### Table of formation energy, density and volume per atom for crystals that contain aluminium

Calculations with LDA in SIESTA gave the formation energy, density and volume per atom of 12 crystals that contain aluminium, which the table reports. The mean atomic mass follows from the chemical formula and is not a result of the calculations.

```json
[
  {"crystal": "AlGaIn4As3P3", "structure": "Cm", "formation energy (eV/atom)": -0.27, "mean atomic mass (u)": 72.81, "density (g/cm³)": 4.899, "volume per atom (Å³)": 24.68},
  {"crystal": "AlGa4AsP4", "structure": "R3m", "formation energy (eV/atom)": -0.42, "mean atomic mass (u)": 50.47, "density (g/cm³)": 4.106, "volume per atom (Å³)": 20.41},
  {"crystal": "AlSe", "structure": "I4/mmm", "formation energy (eV/atom)": -0.64, "mean atomic mass (u)": 52.98, "density (g/cm³)": 4.468, "volume per atom (Å³)": 19.69},
  {"crystal": "Al4CuIr", "structure": "P4/mmm", "formation energy (eV/atom)": -0.42, "mean atomic mass (u)": 60.62, "density (g/cm³)": 6.257, "volume per atom (Å³)": 16.09},
  {"crystal": "Al5CuAu4", "structure": "P-6m2", "formation energy (eV/atom)": -0.22, "mean atomic mass (u)": 98.63, "density (g/cm³)": 10.500, "volume per atom (Å³)": 15.60},
  {"crystal": "TaAl10Re", "structure": "P312", "formation energy (eV/atom)": -0.23, "mean atomic mass (u)": 53.08, "density (g/cm³)": 5.919, "volume per atom (Å³)": 14.89},
  {"crystal": "AlGaIn6N8", "structure": "Cm", "formation energy (eV/atom)": -0.57, "mean atomic mass (u)": 56.11, "density (g/cm³)": 6.650, "volume per atom (Å³)": 14.01},
  {"crystal": "Y2ScAlO6", "structure": "R3", "formation energy (eV/atom)": -3.90, "mean atomic mass (u)": 34.57, "density (g/cm³)": 4.917, "volume per atom (Å³)": 11.68},
  {"crystal": "NbAlO4", "structure": "C2/m", "formation energy (eV/atom)": -3.23, "mean atomic mass (u)": 30.65, "density (g/cm³)": 4.410, "volume per atom (Å³)": 11.54},
  {"crystal": "Sc2AlN3", "structure": "C2/m", "formation energy (eV/atom)": -2.22, "mean atomic mass (u)": 26.49, "density (g/cm³)": 4.348, "volume per atom (Å³)": 10.12},
  {"crystal": "AlGaO3", "structure": "Cm", "formation energy (eV/atom)": -2.85, "mean atomic mass (u)": 28.94, "density (g/cm³)": 4.940, "volume per atom (Å³)": 9.73},
  {"crystal": "ZnAl2O4", "structure": "spinel", "formation energy (eV/atom)": -3.17, "mean atomic mass (u)": 26.19, "density (g/cm³)": 4.718, "volume per atom (Å³)": 9.22}
]
```

Crystals with a larger volume per atom tend to have a higher mean atomic mass. AlGa4AsP4 and Al5CuAu4 depart from this tendency. The volume per atom of AlGa4AsP4 is larger (20.41 Å³ against 15.60 Å³), but its mean atomic mass is lower (50.47 u against 98.63 u). Of all entries, AlGaIn4As3P3 has the largest volume per atom (24.68 Å³) and ZnAl2O4 the smallest volume per atom (9.22 Å³).